Results for crystals that contain calcium: volumes per atom

The table lists volumes per atom for 19 crystals that contain calcium, calculated with PBE in SIESTA. The mean atomic mass follows directly from the composition and is not a calculation result.

| crystal | structure | mean atomic mass (u) | volume per atom (Å³) |
|---|---|---|---|
| Ca2FeSbO6 | P4/mmm | 35.38 | 12.62 |
| CaLa | CsCl type | 89.49 | 39.06 |
| Ba2Ca2Li3MgZn4 | Pm | 55.12 | 24.85 |
| CaSn | Cmcm | 79.39 | 30.84 |
| CaPdH3 | cubic perovskite | 29.90 | 10.27 |
| SrCaTiNbO6 | Pmmm | 36.45 | 12.63 |
| CaZr2PbO6 | P4/mmm | 52.57 | 14.43 |
| Ca2AgBiO4 | Pmc2_1 | 57.63 | 15.02 |
| CaBr2 | Pnnm | 66.63 | 33.64 |
| Ca2Si | P6_3/mmc | 36.08 | 26.23 |
| CaCdSn | P-62m | 90.40 | 27.07 |
| CaMgHf2P4 | P4/mmm | 68.16 | 19.43 |
| CaB6 | Pm-3m | 14.99 | 10.42 |
| Ba3CaNb2O9 | P-3m1 | 52.12 | 15.10 |
| BaCa2F6 | P-3m1 | 36.83 | 16.10 |
| CaCu5 | P6/mmm | 59.63 | 15.30 |
| Ca2TaBiO6 | P4/mmm | 56.61 | 15.27 |
| Ca2VPtO6 | C2/m | 42.22 | 11.35 |
| CaIrSi3 | I4mm | 63.31 | 17.69 |

A larger volume per atom mostly goes with a higher mean atomic mass in this table. Ca2Si and Ca2AgBiO4 do not follow this tendency. Ca2Si has the larger volume per atom (26.23 Å³ against 15.02 Å³), but its mean atomic mass is lower (36.08 u against 57.63 u). The 7 crystals that contain oxygen have a mean volume per atom of 13.77 Å³. For the others the mean is 22.57 Å³. Of all entries, CaLa shows the largest volume per atom (39.06 Å³) and CaPdH3 the smallest (10.27 Å³).